### Calculated surface energy and mean nearest-neighbour distance for films that contain nickel

Here we turn to 11 films that contain nickel. Their surface energy and mean nearest-neighbour distance, as calculated with PBEsol in SIESTA, are listed in the table that follows.

```
crystal         crystal structure    film  surface energy (J/m²)  mean nearest-neighbour distance (Å)
YNiBi(110)           half-Heusler  13.5 Å                  1.421                                 2.69
NiPdGe2(100)               Pmn2_1   7.1 Å                  1.572                                 2.38
BaNi2As2(001)                C2/m   3.9 Å                  0.917                                 2.44
NiTe2(10-10)            CdI2 type   6.7 Å                  0.619                                 2.52
NiS2(110)                    Pa-3   3.9 Å                  0.930                                 2.13
HfGaNi2As(100)               I4mm   7.6 Å                  1.557                                 2.36
NiRuMo(100)                  C2/m   9.3 Å                  2.910                                 2.49
Al3Ni(11-20)                 R-3m   4.3 Å                  1.620                                 2.51
KNi2Se2(100)               I4/mmm   5.8 Å                  0.669                                 2.47
TiNiSi2(100)               Pmn2_1   5.7 Å                  1.785                                 2.40
Li2InNi(110)                F-43m   4.3 Å                  1.038                                 2.55
```

The surface energy ranges from 0.619 J/m² for NiTe2(10-10) up to 2.910 J/m² for NiRuMo(100). Within this set of crystals, the mean nearest-neighbour distance and the surface energy vary without any clear connection between them. With 2.49 Å and 2.47 Å, NiRuMo(100) and KNi2Se2(100) hardly differ in mean nearest-neighbour distance, and yet the surface energy of NiRuMo(100), 2.910 J/m², is clearly distinct from that of KNi2Se2(100), 0.669 J/m².